## The density of states near the Fermi level, mean nearest-neighbour distance and work function of films that contain titanium

Here I collect 18 films that contain titanium and give their density of states near the Fermi level, mean nearest-neighbour distance and work function, each calculated with PBEsol using VASP.

```
crystal,crystal structure,film,DOS within 0.2 eV of the Fermi level (states/eV per atom),mean nearest-neighbour distance (Å),work function (eV)
LuTiN2(110),P4/mmm,4.5 Å,0.504,2.0895,2.2
Ti2Ni(111),antifluorite,16.7 Å,1.723,2.4829,3.0
TiSi(100),Pnma,6.5 Å,0.589,2.4277,3.0
ZrTi(100),Pmmn,6.1 Å,1.512,2.8199,3.2
Hf3Ti2C5(010),Immm,4.5 Å,0.196,2.1405,3.4
Ti2AlC(11-20),P6_3/mmc,6.1 Å,0.729,2.1925,3.4
Ti3CN2(010),Cmmm,6.4 Å,0.268,2.0589,3.4
Ti2Mo3(100),C2/m,19.0 Å,1.065,2.6062,3.5
TiTaC2(10-10),R-3m,3.6 Å,0.375,2.0530,3.7
Ti2Al3Ni(010),–,"12 Å, Ni at the surface",0.774,2.6085,3.8
TiW(100),Cmmm,6.3 Å,1.746,2.6171,3.9
ZrTiSi2(010),P2_1/m,5.5 Å,0.547,2.4860,3.9
TiSiGe(010),Fdd2,4.3 Å,0.758,2.4816,4.2
TiAl4W(010),Amm2,7.6 Å,0.726,2.6701,4.4
TiCuRu(001),–,"9 Å, Ru at the surface",0.804,2.4875,4.6
TiTa2Mo3(010),–,"14 Å, Ti at the surface",0.992,2.7042,4.6
TiC(001),rock salt,12.9 Å,0.143,2.1085,4.6
TiIrO4(100),Cmmm,12.8 Å,0.475,1.9207,5.9
```

The largest work function in the table belongs to TiIrO4(100), at 5.9 eV, and the smallest to LuTiN2(110), at 2.2 eV. As far as this table goes, the work function does not follow the mean nearest-neighbour distance in any recognisable way. The mean nearest-neighbour distance of Ti2Ni(111) (2.4829 Å) is close to that of TiCuRu(001) (2.4875 Å). Their work functions, however, differ clearly, at 3.0 eV and 4.6 eV.